Calculated formation energy, net spin moment per atom and mean nearest-neighbour distance for crystals that contain nitrogen

Using VASP 6.6.1 with PBEsol, we computed the formation energy, net spin moment per atom and mean nearest-neighbour distance of 6 crystals that contain nitrogen. The table gives the values.

```
crystal,structure,formation energy (eV/atom),net moment per atom (μB),mean nearest-neighbour distance (Å)
Mn3ZnN,Pm-3m,-0.31,0.8,2.022
Mg2VBiN4,I-4m2,-0.33,0.1,2.151
HfCrCN,Cm,-0.86,0.0,2.127
Ba3Sr3Co2N6,P-6,-0.56,0.2,2.130
TaNbCrN3,P3m1,-0.95,0.3,2.115
Ti2Nb3CrN6,P3m1,-1.36,0.2,2.118
```

As a tendency, a larger net spin moment per atom went with a smaller mean nearest-neighbour distance in this table. Mg2VBiN4 and HfCrCN went against the tendency. The net spin moment per atom was larger for Mg2VBiN4 (0.1 μB) than for HfCrCN (0.0 μB), while the mean nearest-neighbour distance of Mg2VBiN4 (2.151 Å) was larger than that of HfCrCN (2.127 Å). The largest mean nearest-neighbour distance in the table was found for Mg2VBiN4, at 2.151 Å. The smallest mean nearest-neighbour distance was that of Mn3ZnN, at 2.022 Å.